The values in the table below are the electron affinity, ionisation energy and minimum direct gap of 10 sheets that contain tellurium, calculated with HSE06@PBE using GPAW. The crystal structures themselves had been relaxed beforehand with PBE+D3(BJ).

```
crystal	form	electron affinity (eV)	ionisation energy (eV)	minimum direct gap (eV)
WTeSe	4 layers	3.198	4.243	1.968
WMoTe4	single layer	3.215	4.857	1.674
GaTe	turned 180°, Te over a hollow	3.689	5.051	1.808
In2Te5	2 layers	3.869	5.276	1.545
As2Te3	2 layers	4.026	4.997	0.973
BiSb3Te5Se	single layer	4.074	5.109	1.328
Sb2Te3	3 layers	4.074	4.589	0.824
BiSb3Te2Se4	2 layers	4.535	5.372	0.861
Bi2TeSe2	2 layers	4.580	5.736	1.162
CaAsTe3	3 layers	4.629	5.796	1.167
```

The electron affinity follows the ionisation energy fairly well, in the sense that crystals whose ionisation energy is higher mostly have a larger electron affinity too. GaTe and Sb2Te3 go against the trend. With an ionisation energy of 5.051 eV, GaTe lies above Sb2Te3 at 4.589 eV, while its electron affinity is smaller, at 3.689 eV against 4.074 eV.